Calculations with PET-OMat-S, performed in UPET, provide the maximum zone-centre phonon frequency without LO shift, longitudinal speed of sound and Debye temperature of the 15 crystals that contain lithium gathered in the following table.

| crystal | structure | max. phonon at Γ, no LO shift (cm⁻¹) | longitudinal speed of sound (km/s) | elastic Debye temperature (K) |
|---|---|---|---|---|
| LiAg3Cl4 | P-43m | 302 | 2.97 | 125.64 |
| LiGa2CuTe4 | I-42m | 352 | 3.46 | 204.04 |
| CaLiGa | P-6m2 | 323 | 4.08 | 265.60 |
| NaLiPd6 | C2/m | 342 | 4.19 | 271.68 |
| Li2FeCoAs2 | P-4m2 | 339 | 4.60 | 355.19 |
| LiAlS2 | P3m1 | 554 | 5.84 | 392.43 |
| Li4WO4 | I4/m | 716 | 5.06 | 398.03 |
| Li2Zn2AsP | R3m | 378 | 5.51 | 444.48 |
| LiCu2H6 | P321 | 1428 | 5.38 | 528.22 |
| Li2HfWO6 | R3 | 864 | 5.95 | 532.00 |
| LiCo2O4 | Imma | 560 | 6.44 | 544.55 |
| Li2MnAlO4 | Pmn2_1 | 741 | 6.68 | 557.50 |
| LiZrSiP | P4/nmm | 498 | 6.93 | 569.03 |
| Li2Cr3SeO8 | R-3m | 588 | 7.10 | 608.46 |
| Li2TaAsO6 | R3 | 843 | 7.08 | 670.59 |

Of all entries, Li2TaAsO6 shows the highest Debye temperature and LiAg3Cl4 the lowest. On the whole, the Debye temperature is higher where the longitudinal speed of sound is higher, although the trend is not strict.

Not every pair follows this pattern. Although LiAlS2 has a higher longitudinal speed of sound than LiCu2H6, 5.84 km/s versus 5.38 km/s, its Debye temperature of 392.43 K is lower than that of LiCu2H6, which is 528.22 K. The 6 crystals that contain oxygen have a mean Debye temperature of 551.86 K, compared with 350.70 K for the rest.